The table below lists the band gap, mean nearest-neighbour distance and density of 18 crystals of space group Amm2 that contain oxygen, all calculated with PBE in CP2K.

<table>
<tr><th>crystal</th><th>band gap (eV)</th><th>mean nearest-neighbour distance (Å)</th><th>density (g/cm³)</th></tr>
<tr><td>CaTaNb2O6</td><td>0.000</td><td>2.04</td><td>6.51</td></tr>
<tr><td>Ca2ZrTiO6</td><td>3.061</td><td>2.00</td><td>3.86</td></tr>
<tr><td>NbWO5</td><td>0.000</td><td>1.92</td><td>6.15</td></tr>
<tr><td>ZrHfSn2Pb4O12</td><td>1.943</td><td>2.15</td><td>8.70</td></tr>
<tr><td>SrTi2SnO6</td><td>2.023</td><td>1.99</td><td>5.16</td></tr>
<tr><td>KTaO3</td><td>2.266</td><td>2.12</td><td>6.91</td></tr>
<tr><td>KSn2BiO6</td><td>0.579</td><td>2.17</td><td>6.65</td></tr>
<tr><td>BaSrRu2O6</td><td>0.000</td><td>2.14</td><td>6.65</td></tr>
<tr><td>HfTiSn2O6</td><td>2.168</td><td>1.99</td><td>6.71</td></tr>
<tr><td>KTiSn2O6</td><td>0.000</td><td>2.03</td><td>3.43</td></tr>
<tr><td>RbTaO3</td><td>2.650</td><td>2.10</td><td>7.62</td></tr>
<tr><td>RuWO5</td><td>0.000</td><td>1.89</td><td>6.61</td></tr>
<tr><td>SrTaNb2O6</td><td>0.000</td><td>2.07</td><td>7.00</td></tr>
<tr><td>IrMoO5</td><td>0.000</td><td>1.90</td><td>6.60</td></tr>
<tr><td>LiTaO3</td><td>2.813</td><td>1.91</td><td>6.36</td></tr>
<tr><td>Zr2InTlO6</td><td>2.895</td><td>2.06</td><td>4.71</td></tr>
<tr><td>NaTaO3</td><td>2.355</td><td>2.10</td><td>6.76</td></tr>
<tr><td>MgTa2O6</td><td>3.857</td><td>1.87</td><td>5.10</td></tr>
</table>

For LiTaO3 2.813 eV, NaTaO3 2.355 eV, KTaO3 2.266 eV, RbTaO3 2.650 eV, the steps down the group of the varying element do not shift the band gap in a single direction. Neither a rising nor a falling tendency of the density with the band gap can be made out in these data. Taking the 3 crystals that contain niobium as one group, their mean band gap comes to 0.000 eV, against 1.774 eV for all other crystals in the table.